Films that contain sodium, computed surface energy and work function

For 12 films that contain sodium, the surface energy and work function were calculated in the unnamed plane-wave code with PBEsol. The results are tabulated here.

```
crystal          crystal structure    film  surface energy (J/m²)  work function (eV)
Na2MnN2(11-20)               P-3m1   7.4 Å                   -0.2                1.98
Na3Sn(100)                  I4/mmm   7.2 Å                    0.4                2.54
Na3Bi(110)                   Fm-3m  10.8 Å                    0.4                3.29
Na2LiNi3O6(001)                P-1  18.6 Å                    0.5                3.50
NaAuPb(110)                   Fmmm   4.9 Å                    0.5                3.51
NaLiGa8(010)                  C2/m   4.2 Å                    0.7                3.79
NaCrSe2(11-20)                R-3m   5.6 Å                    0.8                4.00
NaCrS2(11-20)                 R-3m   5.3 Å                    0.8                3.82
Th3Na(111)              Cu3Au type   5.7 Å                    0.9                3.52
NaMoO2(11-20)                 R-3m   7.1 Å                    1.3                2.46
Na2GaCoO4(010)                C2/m   4.4 Å                    1.5                3.35
NaCoO2(11-20)                 R-3m   7.2 Å                    1.8                3.29
```

Range of the work function: from 1.98 eV for Na2MnN2(11-20) to 4.00 eV for NaCrSe2(11-20). In this set, the surface energy is no guide to the work function.